# Computed outward shift of the neighbours and defect formation energy of point defects in crystals that contain nitrogen

UPET was used to compute the outward shift of the neighbours and defect formation energy of 8 point defects in crystals that contain nitrogen with PET-OMat-S. The table collects the results.

\begin{tabular}{lrrrr}
\hline
crystal & crystal structure & defect & mean outward shift of neighbours (Å) & defect formation energy (eV) \\
\hline
Al4PN3 & Pm & Al vacancy (site 4 of 4), +1.5\% biaxial strain in the (001) plane, cell of 31 atoms & 0.418 & 5.867 \\
Sc3GeN2 & P6\_3/mmc & Sc vacancy (6-fold site), cell of 35 atoms & 0.158 & 4.463 \\
GaInN2 & P3m1 & In vacancy (site 2 of 2), cell of 31 atoms & 0.155 & 5.527 \\
Sc5InN6 & Cmmm & Sc vacancy (site 3 of 3), cell of 23 atoms & 0.137 & 8.879 \\
HfTiNb2N4 & Pmm2 & Ti vacancy, cell of 31 atoms & 0.087 & 3.636 \\
TaNbCN & R3m & C vacancy, cell of 27 atoms & -0.016 & 0.861 \\
ZnSiN2 & R3m & Zn vacancy, cell of 27 atoms & -0.020 & 3.443 \\
In5As4N & R3m & As vacancy (site 4 of 4), cell of 29 atoms & -0.185 & 1.772 \\
\hline
\end{tabular}

The outward shift of the neighbours ranges from −0.185 Å for the As vacancy in In5As4N up to 0.418 Å for the Al vacancy in Al4PN3. There is a clear trend. A higher defect formation energy tends to come with a larger outward shift of the neighbours. A few crystals may break it. The tendency does not hold for the Sc vacancy in Sc5InN6 and the Sc vacancy in Sc3GeN2. With 8.879 eV against 4.463 eV, the Sc vacancy in Sc5InN6 has the higher defect formation energy, but with 0.137 Å against 0.158 Å, its outward shift of the neighbours is smaller. These are neutral defects. The energies count atoms as coming from, or going to, the pure elements.